### Outward shift of the neighbours, defect formation energy and maximum shift of a host atom for a set of point defects in crystals that contain titanium

For 9 point defects in crystals that contain titanium, the outward shift of the neighbours, defect formation energy and maximum shift of a host atom were calculated with PET-OMat-S, using UPET, and the results are collected in the following table.

\begin{tabular}{lrrrrr}
\hline
crystal & crystal structure & defect & mean outward shift of neighbours (Å) & defect formation energy (eV) & max. shift of a host atom (Å) \\
\hline
Ti2NbAlCo8 & Pmm2 & Nb-on-Ti antisite (next to 12 Co, 2 Nb and 2 Ti), cell of 24 atoms & 0.009 & 0.533 & 0.0 \\
TiTaRe2 & Heusler & Ti vacancy, cell of 31 atoms & -0.008 & 5.388 & 0.0 \\
Ti2Ag2SiGe & Pmn2\_1 & Ti-on-Ag antisite (next to 2 Ag, 3 Ge, 1 Si and 6 Ti), cell of 24 atoms & -0.029 & -0.935 & 0.1 \\
ZrTi3Si4 & Cmc2\_1 & Si vacancy (site 2 of 3), cell of 31 atoms & -0.008 & 2.520 & 0.1 \\
TiTa2Nb2C5 & Cm & Nb vacancy (site 2 of 2), cell of 29 atoms & 0.022 & 4.214 & 0.1 \\
TiTaSi4 & F222 & Si vacancy (14-fold site), cell of 35 atoms & -0.029 & 1.933 & 0.1 \\
Ti2Ta2NbVC6 & Amm2 & C vacancy (site 2 of 6), cell of 23 atoms & 0.093 & 0.014 & 0.1 \\
Ti3TaSi4 & Pmmm & Si-on-Ta antisite, cell of 32 atoms & 0.008 & 0.940 & 0.2 \\
ZrTi3Si8 & C222 & Si-on-Ti antisite (site 2 of 2), cell of 24 atoms & 0.048 & 4.103 & 0.3 \\
\hline
\end{tabular}

At the extremes of the table are the Ti vacancy in TiTaRe2, whose defect formation energy of 5.388 eV is the highest defect formation energy listed, and the Ti-on-Ag antisite in Ti2Ag2SiGe, whose defect formation energy of −0.935 eV is the lowest defect formation energy. The table offers no clear connection between the outward shift of the neighbours of a crystal and its defect formation energy. The energies quoted refer to neutral defects and to exchange of atoms with the pure elements.